Crystals that contain nitrogen: bulk modulus and Young's modulus

We look at the bulk modulus and Young's modulus of 15 crystals that contain nitrogen. The numbers are calculated, not measured. The method is LDA, and the program is VASP.

```json
[
  {"crystal": "Ta2WN3", "structure": "R32", "bulk modulus (GPa)": 395, "Young's modulus (GPa)": 572},
  {"crystal": "B2PN", "structure": "P-4m2", "bulk modulus (GPa)": 242, "Young's modulus (GPa)": 511},
  {"crystal": "TaN", "structure": "P-62m", "bulk modulus (GPa)": 345, "Young's modulus (GPa)": 506},
  {"crystal": "HfTi2CN2", "structure": "P-3m1", "bulk modulus (GPa)": 284, "Young's modulus (GPa)": 478},
  {"crystal": "HfMoCN", "structure": "P3m1", "bulk modulus (GPa)": 319, "Young's modulus (GPa)": 469},
  {"crystal": "B2PN", "structure": "R3m", "bulk modulus (GPa)": 231, "Young's modulus (GPa)": 459},
  {"crystal": "ZrMo2N3", "structure": "P6_322", "bulk modulus (GPa)": 344, "Young's modulus (GPa)": 445},
  {"crystal": "Al3InN4", "structure": "Pm-3m", "bulk modulus (GPa)": 248, "Young's modulus (GPa)": 429},
  {"crystal": "YSc2AlN4", "structure": "R3m", "bulk modulus (GPa)": 220, "Young's modulus (GPa)": 352},
  {"crystal": "Sc2AlInN4", "structure": "P2/m", "bulk modulus (GPa)": 226, "Young's modulus (GPa)": 343},
  {"crystal": "ZnGeN2", "structure": "R3m", "bulk modulus (GPa)": 177, "Young's modulus (GPa)": 219},
  {"crystal": "AlGaIn2N4", "structure": "Pm", "bulk modulus (GPa)": 171, "Young's modulus (GPa)": 209},
  {"crystal": "BePbN2", "structure": "I-42d", "bulk modulus (GPa)": 153, "Young's modulus (GPa)": 208},
  {"crystal": "B3P2N", "structure": "Cmcm", "bulk modulus (GPa)": 92, "Young's modulus (GPa)": 149},
  {"crystal": "YInN2", "structure": "P3m1", "bulk modulus (GPa)": 114, "Young's modulus (GPa)": 91}
]
```

The range of the bulk modulus runs from 92 GPa for B3P2N to 395 GPa for Ta2WN3. The bulk modulus and the Young's modulus tend to go together. A higher bulk modulus mostly comes with a higher Young's modulus. One exception is ZrMo2N3 against B2PN (P-4m2). ZrMo2N3 has the higher bulk modulus (344 GPa against 242 GPa). Yet its Young's modulus is lower: 445 GPa against 511 GPa.